# Results for crystals of space group R3: degrees of spin polarisation near the Fermi level

The values below are degrees of spin polarisation near the Fermi level of 12 crystals of space group R3, computed with LAK as implemented in VASP. Before these calculations, all structures had been relaxed with PBEsol. Values of mean atomic mass follow from each formula and are not outputs of the calculations.

```
crystal,degree of spin polarisation (%),mean atomic mass (u)
NbCr2AlS6,100,42
Ti2CoNiO6,100,31
MnCr3Si4,8,40
Cr2AlCuSe6,48,67
ScFe2BiO6,100,46
Co3Ni3Pd,72,66
Cr3FeSi4,28,41
Co3PdPt3,56,124
MnAlBi2O6,100,60
Co3RuSi4,4,49
Cr3ReSi4,33,57
Cr2InCuSe6,60,76
```

A mean degree of spin polarisation near the Fermi level of 18 % holds for the 4 crystals that contain silicon, and a mean of 80 % for all others. Sorting by degree of spin polarisation near the Fermi level gives no clear order in mean atomic mass.